**Computed maximum shift of a host atom, density of states near the Fermi level and defect formation energy of point defects in crystals that contain nickel**

The table below lists 10 point defects in crystals that contain nickel with their maximum shift of a host atom, density of states near the Fermi level and defect formation energy, all calculated with PBEsol in the unnamed code.

| crystal | crystal structure | defect | max. shift of a host atom (Å) | DOS within 0.4 eV of the Fermi level (states/eV per atom) | defect formation energy (eV) |
|---|---|---|---|---|---|
| Al2CoNi | P2_1 | Ni-on-Co antisite, cell of 32 atoms | 0.0 | 0.667 | −0.415 |
| ZnFe2Ni3 | Pmmm | Fe-on-Ni antisite (next to 4 Fe, 4 Ni and 4 Zn), cell of 36 atoms | 0.0 | 0.796 | 0.515 |
| Al4CoNi3 | Im-3m | Ni-on-Al antisite, cell of 32 atoms | 0.0 | 0.544 | 1.018 |
| SrZrNi4P4 | C2/m | Ni-on-P antisite (site 1 of 2), cell of 30 atoms | 0.1 | 0.474 | 1.665 |
| YNi2B2C | I4/mmm | B interstitial, cell of 31 atoms | 0.2 | 0.406 | 1.414 |
| FeNiB | Ima2 | B-on-Ni antisite, cell of 24 atoms | 0.2 | 0.745 | 1.204 |
| La2Ni2Sn | P4/mbm | La vacancy, cell of 29 atoms | 0.2 | 0.717 | 3.508 |
| NiPdGe2 | Pmn2_1 | Ni interstitial, cell of 33 atoms | 0.3 | 0.311 | 0.234 |
| NiPt3Si4 | Pm | Ni interstitial, cell of 33 atoms | 0.3 | 0.268 | 0.245 |
| Ni2Pt2SiGe3 | Pm | Ge-on-Ni antisite (next to 4 Ge, 4 Pt and 2 Si), cell of 32 atoms | 0.3 | 0.362 | 2.361 |

There is a tendency for a larger maximum shift of a host atom to come with a lower density of states near the Fermi level, with some exceptions. For the B-on-Ni antisite in FeNiB against the Ni-on-Al antisite in Al4CoNi3 it works the other way: the larger maximum shift of a host atom belongs to the B-on-Ni antisite in FeNiB (0.2 Å against 0.0 Å), but the density of states near the Fermi level of the B-on-Ni antisite in FeNiB is higher (0.745 states/eV per atom against 0.544 states/eV per atom). Of all the crystals listed, the Fe-on-Ni antisite in ZnFe2Ni3 has the highest density of states near the Fermi level at 0.796 states/eV per atom, while the Ni interstitial in NiPt3Si4 has the lowest at 0.268 states/eV per atom.

The defects are neutral, and their energies are for atoms exchanged with the pure elements.